Comparing crystals that contain bismuth by band gap and effective electron mass

In this example, GPAW and LDA were used to calculate the band gap and effective electron mass for 16 crystals that contain bismuth, and the results are collected in the table below. With LDA, calculated band gaps usually come out smaller than measured ones. Whether all of these crystals can be made is not something these calculations show. Some of them exist only on paper.

| crystal | structure | band gap (eV) | electron mass (mₑ) |
|---|---|---|---|
| KBiS2 | R-3m | 1.36 | 0.23 |
| Cs2RbBiF6 | Fm-3m | 4.46 | 0.97 |
| Li2Bi2Se3S | Imm2 | 0.39 | 0.09 |
| CuBiPCl | P3m1 | 0.31 | 0.27 |
| BiAsTeSe2 | R3m | 0.30 | 0.11 |
| CsBiS2 | R-3m | 1.17 | 0.22 |
| BaLiBi | P-6m2 | 0.32 | 0.07 |
| KTi2BiO6 | Fm-3m | 1.52 | 0.28 |
| Al4Bi2SbAs | P-42m | 0.41 | 0.04 |
| NaBiO3 | R3c | 0.72 | 0.59 |
| ScNbCo2Bi2 | R3m | 0.88 | 0.95 |
| GaBiSeO6 | P312 | 1.51 | 0.76 |
| BaMg2BiAs | C2/m | 0.60 | 0.34 |
| Cs2InBiF6 | Fm-3m | 1.42 | 0.36 |
| CsBiSe2 | R-3m | 0.96 | 0.16 |
| GaBiSO6 | P312 | 2.41 | 0.71 |

The largest band gap belongs to Cs2RbBiF6, at 4.46 eV. At the other end sits BiAsTeSe2, whose band gap of 0.30 eV is the smallest in the table. Next, compare effective electron mass and band gap. In this table, a larger effective electron mass usually goes along with a larger band gap. Exceptions do occur, such as ScNbCo2Bi2 compared with KTi2BiO6. With 0.95 mₑ against 0.28 mₑ, ScNbCo2Bi2 has the larger effective electron mass, but its band gap (0.88 eV) is smaller than that of KTi2BiO6 (1.52 eV).